# Longitudinal speed of sound, linear thermal expansion coefficient at 300 K, shear modulus and elastic constant C44 computed for crystals of two elements

The table below lists the longitudinal speed of sound, linear thermal expansion coefficient at 300 K, shear modulus and elastic constant C44 of 9 crystals of two elements, calculated with PET-OMAD-S in UPET.

```
crystal,structure,longitudinal speed of sound (km/s),linear thermal expansion at 300 K (×10⁻⁶/K),shear modulus (GPa),C44 (GPa)
LiMg,WC type,5.691,27.3,12.1,12
MgS,rock salt,7.296,19.7,54.2,54
AuSn,NiAs type,3.195,16.0,25.7,26
SrPd5,P6/mmm,4.571,11.7,54.4,59
YB2,P6/mmm,8.107,7.4,139.6,154
AlOs,CsCl type,5.359,7.4,112.5,147
IrRu2,CdI2 type,6.340,6.8,233.2,214
Ge5C,I-4m2,5.183,5.8,46.6,55
SiGe,P-3m1,5.928,3.5,46.6,39
```

Reading down the shear modulus column, the highest value is that of IrRu2, 233.2 GPa, and the lowest value is that of LiMg, 12.1 GPa. Crystals with a higher elastic constant C44 tend to have a higher shear modulus as well. The trend does not hold for every pair. Ge5C has the higher elastic constant C44 (55 GPa against 54 GPa), yet its shear modulus is lower than that of MgS (46.6 GPa against 54.2 GPa).